## Table of effective electron mass, minimum direct gap and effective hole mass for crystals that contain calcium

Below are 8 crystals that contain calcium with their effective electron mass, minimum direct gap and effective hole mass. All values are calculated, with SCAN in VASP. Before the calculations, the crystal structures had been relaxed with PBE.

```
crystal	structure	electron mass (mₑ)	minimum direct gap (eV)	hole mass (mₑ)
Ca2Mg4Bi3As	Cm	0.1	0.67	0.1
CaMgSO	Pmmm	0.3	1.01	0.9
Cs5SrCaP3	I-4m2	0.4	0.45	0.8
Ca2ZrHfO6	R3m	0.5	4.21	1.5
SrCaZr2O6	Cmmm	0.6	3.88	1.3
Ca3Zr2O7	I4/mmm	0.6	3.95	1.4
CaMgH4	P2_1/m	0.8	3.60	1.0
Ca2Bi2O5	P2_1/c	0.9	2.22	0.9
```

In this table the largest minimum direct gap belongs to Ca2ZrHfO6, with 4.21 eV, and the smallest minimum direct gap to Cs5SrCaP3, with 0.45 eV. Crystals with a larger minimum direct gap mostly have a larger effective hole mass as well. I note Ca2Mg4Bi3As and Cs5SrCaP3 as one departure from the rule. The minimum direct gap of Ca2Mg4Bi3As (0.67 eV) is larger than that of Cs5SrCaP3 (0.45 eV), and still its effective hole mass, 0.1 mₑ, is smaller than 0.8 mₑ. For the crystals that contain zirconium, 3 in all, the minimum direct gap averages 4.01 eV, while the others average 1.59 eV.